# Point defects in crystals that contain silicon compared by gap between filled and empty levels and substitution energy

This table collects 7 point defects in crystals that contain silicon together with their gap between filled and empty levels and substitution energy. The values come from calculations with HSE06, run in VASP 6.6.1.

| crystal | crystal structure | defect | gap between filled and empty levels (eV) | substitution energy (eV) |
|---|---|---|---|---|
| SiO2 | P4_2/mnm | C-doped, cell of 48 atoms | 4.9 | 9.187 |
| Mg8SiGe3 | Pm-3m | Sb-doped, cell of 24 atoms | 0.0 | 0.083 |
| MgSiN2 | Pna2_1 | F-doped, cell of 32 atoms | 3.9 | 1.223 |
| Si3N4 | P31c | Pd-doped, cell of 28 atoms | 1.4 | 8.572 |
| In2Si2O7 | C2/m | Bi-doped, cell of 33 atoms | 4.5 | 1.369 |
| BaSi2 | Pnma | Zn-doped, cell of 48 atoms | 1.1 | 1.220 |
| SiB3 | Imma | S-doped, cell of 32 atoms | 1.3 | -0.314 |

As a general tendency, the gap between filled and empty levels is larger where the substitution energy is higher. Sb-doped Mg8SiGe3 and S-doped SiB3 go against this. With 0.083 eV, Sb-doped Mg8SiGe3 has the higher substitution energy (for S-doped SiB3 it is -0.314 eV), but the gap between filled and empty levels of Sb-doped Mg8SiGe3, 0.0 eV, is smaller than that of S-doped SiB3, 1.3 eV. A similar substitution energy does not mean a similar gap between filled and empty levels: F-doped MgSiN2 and Zn-doped BaSi2 have 1.223 eV and 1.220 eV, but 3.9 eV and 1.1 eV. The defects are neutral. Their energies assume that atoms are exchanged with the pure elements.